# Computed minimum direct gap, mean nearest-neighbour distance, ionisation energy and surface energy across films with (100) faces

I run PBEsol calculations in Quantum ESPRESSO for 10 films with (100) faces, and the table shows the resulting minimum direct gap, mean nearest-neighbour distance, ionisation energy and surface energy.

| crystal | crystal structure | film | minimum direct gap (eV) | mean nearest-neighbour distance (Å) | ionisation energy (eV) | surface energy (J/m²) |
|---|---|---|---|---|---|---|
| GeSnO4(100) | Cmmm | 6.5 Å | 1.186 | 1.89 | 8.178 | 1.0 |
| In5Sb2As3(100) | I-4m2 | 8.9 Å | 0.613 | 2.68 | 4.628 | 0.5 |
| Cs2S3(100) | Cmc2_1 | 7.6 Å | 1.719 | 2.59 | 4.277 | 0.2 |
| HfTiO4(100) | C2/m | 15.1 Å | 2.523 | 1.94 | 5.997 | 1.0 |
| Ca4SbAsO(100) | I4mm | 9.1 Å | 0.345 | 2.54 | 2.782 | 0.8 |
| MgCd4Se5(100) | I-4m2 | 8.6 Å | 1.519 | 2.57 | 5.788 | 0.4 |
| GaTlSe2(100) | I4/mcm | 15.9 Å | 0.536 | 2.63 | 5.551 | 0.2 |
| BaZrS3(100) | Pnma | 3.5 Å | 0.666 | 2.56 | 4.806 | 0.9 |
| SiO2(100) | P2_1 | 13.1 Å | 1.763 | 1.59 | 6.509 | 1.8 |
| CdHg4Te5(100) | I-4m2 | 6.9 Å | 0.776 | 2.78 | 4.913 | 0.2 |

The mean nearest-neighbour distance ranges from 1.59 Å for SiO2(100) up to 2.78 Å for CdHg4Te5(100). The surface energy and the mean nearest-neighbour distance mostly run against each other. A higher surface energy usually comes with a smaller mean nearest-neighbour distance. Against this tendency, In5Sb2As3(100) has a higher surface energy than Cs2S3(100) (0.5 J/m² against 0.2 J/m²) and yet a larger mean nearest-neighbour distance (2.68 Å against 2.59 Å).